The table below lists the electron affinity, ionisation energy and band gap of 12 films with (001) faces, as calculated with r2SCAN in GPAW. A prior relaxation with PBEsol provided the crystal structures on which these calculations are based.

| crystal | crystal structure | film | electron affinity (eV) | ionisation energy (eV) | band gap (eV) |
|---|---|---|---|---|---|
| BiVO4(001) | I4_1/a | 8.7 Å | 5.282 | 7.427 | 2.146 |
| Hf3Se2O4(001) | – | 8 Å, Se at the surface | 4.832 | 6.103 | 1.270 |
| GaN(001) | – | 8 Å, Ga at the surface | 4.099 | 4.857 | 0.757 |
| AgCl(001) | rock salt | 5.4 Å | 4.035 | 5.899 | 1.863 |
| TlHgSe(001) | – | 7 Å, Tl at the surface | 3.668 | 4.357 | 0.689 |
| Ge(001) | P4_32_12 | 8.8 Å, H-capped | 3.641 | 5.316 | 1.675 |
| PbSe(001) | rock salt | 9.3 Å | 3.552 | 4.494 | 0.942 |
| BaI2(001) | Pnma | 21.1 Å | 2.077 | 5.816 | 3.740 |
| CsI(001) | rock salt | 7.6 Å | 0.991 | 5.704 | 4.713 |
| NaH(001) | rock salt | 21.6 Å | 0.605 | 4.414 | 3.809 |
| Rb2CaH4(001) | I4/mmm | 21.9 Å | 0.596 | 4.238 | 3.642 |
| NaBH4(001) | P4_2/nmc | 11.6 Å | 0.553 | 7.101 | 6.547 |

For most pairs of crystals in the table, the one whose electron affinity is larger has the smaller band gap. One exception is BiVO4(001) compared with TlHgSe(001). Although the electron affinity of BiVO4(001) is larger, at 5.282 eV against 3.668 eV, its band gap of 2.146 eV is larger than the 0.689 eV of TlHgSe(001). The comparison of AgCl(001) with PbSe(001) gives another exception. Although the electron affinity of AgCl(001) is larger at 4.035 eV, against 3.552 eV for PbSe(001), its band gap of 1.863 eV is larger than the 0.942 eV found for PbSe(001).